## Computed estimated Vickers hardness and density for crystals that contain phosphorus

For 9 crystals that contain phosphorus I computed the estimated Vickers hardness and density with PET-OMAD-S. The calculations were carried out in UPET, and the table summarizes the results.

```
crystal            estimated Vickers hardness (GPa)  density (g/cm³)
AlGaIn4As2P4 (Cm)                                 5            4.694
In3SbAsP (P3m1)                                   3            5.413
B6AsP5 (Cm)                                      19            3.436
Al4AsP3 (P3m1)                                    6            2.719
AlIn3SbAsP2 (Cm)                                  4            4.874
In2BSb2P (I-4m2)                                  4            5.614
InBP2 (P3m1)                                      7            4.423
In3BP4 (P-43m)                                    6            4.699
Al3In3PN5 (P3m1)                                  4            5.192
```

At 5.614 g/cm³, the density of In2BSb2P is the highest in the table. The lowest density, 2.719 g/cm³, belongs to Al4AsP3. Crystals with a higher density tend to have a lower estimated Vickers hardness, although the trend is not strict. An exception is InBP2: its density of 4.423 g/cm³ is higher than that of Al4AsP3 (2.719 g/cm³), but its estimated Vickers hardness is higher, 7 GPa compared with 6 GPa. Averaged over the 3 crystals that contain antimony, the density is 5.300 g/cm³. For the other crystals the mean is 4.194 g/cm³.